Crystals that contain magnesium and their mean nearest-neighbour distance, formation energy, density and band gap

Below you'll find mean nearest-neighbour distance, formation energy, density and band gap for 13 crystals that contain magnesium. These are calculated values. I used VASP 6.6.1 with r2SCAN-L.

```
crystal,mean nearest-neighbour distance (Å),formation energy (eV/atom),density (g/cm³),band gap (eV)
MgSc2O4 (R3m),2.0156,-3.40,3.48,3.03
Mg3CuO4 (Pm-3m),2.0992,-2.35,4.50,0.00
Mg2ScCuS4 (I-42m),2.3803,-1.43,2.74,2.07
MgGeP2 (I-42d),2.3843,-0.38,3.00,1.69
MgS (P6_3mc),2.4354,-1.60,2.10,3.96
MgZnGe2As4 (I-4),2.4701,-0.26,4.67,0.59
Mg4CdSe3S2 (I-4m2),2.5063,-1.32,3.39,2.45
Ca2MgS3 (Cc),2.5295,-1.90,2.02,3.85
Ca2MgSe3 (Cc),2.6536,-1.72,2.99,3.32
MgHgTe2 (I-42d),2.8038,-0.55,5.74,1.10
Ca2MgTe3 (Cc),2.8748,-1.37,3.38,3.09
MgScAu2 (Heusler),2.8899,-0.70,10.35,0.00
Y3Mg2Sn (P-3m1),3.1713,-0.37,4.56,0.00
```

There is a rough inverse trend. A larger band gap mostly comes with a lower density. Compare MgSc2O4 with MgGeP2. MgSc2O4 has a larger band gap (3.03 eV against 1.69 eV). Its density, though, is higher: 3.48 g/cm³ against 3.00 g/cm³. Look at Ca2MgS3 2.02 g/cm³, Ca2MgSe3 2.99 g/cm³, Ca2MgTe3 3.38 g/cm³. One element goes down its group, and the density goes up every time.

Keep in mind that some of these crystals exist only on paper. The calculations do not tell us whether all of them can be made.